This table holds calculated values, not measured ones: the Debye temperature, mean nearest-neighbour distance and elastic constant C33 of 8 crystals of space group P6/mmm, obtained with PBE in CP2K. I did not calculate the mean atomic mass. It comes directly from the chemical formula.

```
crystal  elastic Debye temperature (K)  mean atomic mass (u)  mean nearest-neighbour distance (Å)  C33 (GPa)
Li2Ag                           235.92                 40.58                                 2.67        104
Li3N                            764.87                  8.71                                 2.02        143
WSe3                            243.38                105.19                                 2.48        151
WS3                             345.51                 70.00                                 2.34        204
YB2                             781.58                 36.84                                 2.18        338
HfB2                            714.67                 66.70                                 2.05        456
TaB2                            642.76                 67.52                                 2.00        459
WO3                             568.80                 57.96                                 1.91        569
```

- The highest elastic constant C33 in the table belongs to WO3, at 569 GPa, and the lowest to Li2Ag, at 104 GPa.
- As a tendency, the mean nearest-neighbour distance falls as the elastic constant C33 rises in this table.
- Compare WS3 with Li3N. Although WS3 has the higher elastic constant C33, 204 GPa against 143 GPa, its mean nearest-neighbour distance of 2.34 Å is larger than that of Li3N, 2.02 Å.
- For WO3 569 GPa, WS3 204 GPa, WSe3 151 GPa, where one element is replaced by the next heavier member of its group, the elastic constant C33 goes down every time.
- If I take the 3 crystals that contain boron, their elastic constants C33 average 418 GPa. For the rest of the table the average is 234 GPa.